Table of change in volume per atom and distance to the site's neighbours for 10 point defects in crystals that contain barium. The calculations were done in VASP 6.6.1 with r2SCAN.

| crystal | crystal structure | defect | change in volume (%) | mean distance to neighbours (Å) |
|---|---|---|---|---|
| Ba3AsN | Pm-3m | 12.5% Te | 0.35 | 3.9241 |
| Ba2Bi | I4/mmm | 25% Sn | 0.29 | 3.7332 |
| BaAl4 | I4/mmm | 11.1% K | −0.38 | 3.5482 |
| BaMg2P2 | P-3m1 | 11.1% Rb | 0.32 | 3.3370 |
| BaZnSbF | P4/nmm | In-doped, cell of 32 atoms | 1.56 | 2.8583 |
| BaLaAuSi3 | Amm2 | Bi-doped, cell of 24 atoms | 3.41 | 2.7934 |
| BaClF | P4/nmm | 25% O | 1.15 | 2.6768 |
| Ba3Al2Si2 | Immm | 25% Ge | 0.41 | 2.5896 |
| BaRh2As2 | I4/mmm | 25% Pt | 1.04 | 2.5018 |
| BaSi2 | Pnma | Cu-doped, cell of 24 atoms | −0.93 | 2.4608 |

Change in volume per atom and distance to the site's neighbours look unrelated in this set, at least as far as we can tell from the table. The distance to the site's neighbours runs from 2.4608 Å for Cu-doped BaSi2 up to 3.9241 Å for Ba3AsN with 12.5% Te. On average, the distance to the site's neighbours is 2.6146 Å for the 3 crystals that contain silicon and 3.2256 Å for the others.